**Poisson's ratio and Fermi velocity computed for crystals with the rock-salt structure**

The table listed the Poisson's ratio and Fermi velocity of 13 crystals with the rock-salt structure, calculated with PBE in CP2K. The mean atomic mass was not a calculated result. It followed directly from the chemical formula.

```
crystal,Poisson's ratio,mean Fermi velocity (×10⁵ m/s),mean atomic mass (u)
TiC,0.21,5.7,29.94
VC,0.22,4.7,31.48
NbC,0.22,8.1,52.46
LaBi,0.26,6.2,173.94
ScBi,0.28,6.2,126.97
CrTe,0.29,7.4,89.80
ScC,0.29,5.7,28.48
CdSe,0.29,4.1,95.69
LaSe,0.32,8.0,108.94
NiS,0.33,6.6,45.38
YSe,0.33,8.4,83.94
NbGe,0.33,4.8,82.77
TiSi,0.40,3.5,37.98
```

No crystal in the table exceeded TiSi in Poisson's ratio, which came to 0.40, and none fell below TiC, at 0.21. No clear relation between the mean atomic mass and the Poisson's ratio appeared in this table. Averaged over the 4 crystals that contain carbon, the Poisson's ratio was 0.23, and over the rest 0.31.